# Point defects in crystals that contain nitrogen compared by density of states near the Fermi level and distance to the site's neighbours

The table lists the density of states near the Fermi level and distance to the site's neighbours of 10 point defects in crystals that contain nitrogen, calculated with PBEsol in SIESTA 5.4.2.

| crystal | crystal structure | defect | DOS within 0.4 eV of the Fermi level (states/eV per atom) | mean distance to neighbours (Å) |
|---|---|---|---|---|
| WN | WC type | 12.5% B | 0.439 | 2.1978 |
| TiTa2Nb2N5 | C2/m | 20% O | 0.352 | 2.2943 |
| TaW2Mo2N5 | P-6m2 | 20% C | 0.416 | 2.1793 |
| TaWN2 | P3m1 | 25% Mo | 0.565 | 2.0716 |
| YIn3N4 | Pm-3m | 12.5% C | 0.358 | 2.3745 |
| W2Mo3N5 | P-6m2 | 20% P | 0.565 | 2.4491 |
| Ta3Mo3N4 | P4mm | 25% O | 0.327 | 2.2118 |
| Ti2NbN3 | Pmmm | 8.33% C | 0.417 | 2.1121 |
| ZrTiVN3 | P-3m1 | 5.56% S | 0.537 | 2.4480 |
| ZrNbCN | R3m | 14.3% S | 0.332 | 2.4612 |

Although the distance to the site's neighbours of W2Mo3N5 with 20% P (2.4491 Å) is close to that of ZrNbCN with 14.3% S (2.4612 Å), the density of states near the Fermi level of W2Mo3N5 with 20% P is 0.565 states/eV per atom, clearly different from the 0.332 states/eV per atom of ZrNbCN with 14.3% S. Sorted by distance to the site's neighbours, the crystals show no systematic order in density of states near the Fermi level. Among the 4 crystals that contain tungsten, the density of states near the Fermi level averages 0.496 states/eV per atom, and among the others it averages 0.387 states/eV per atom.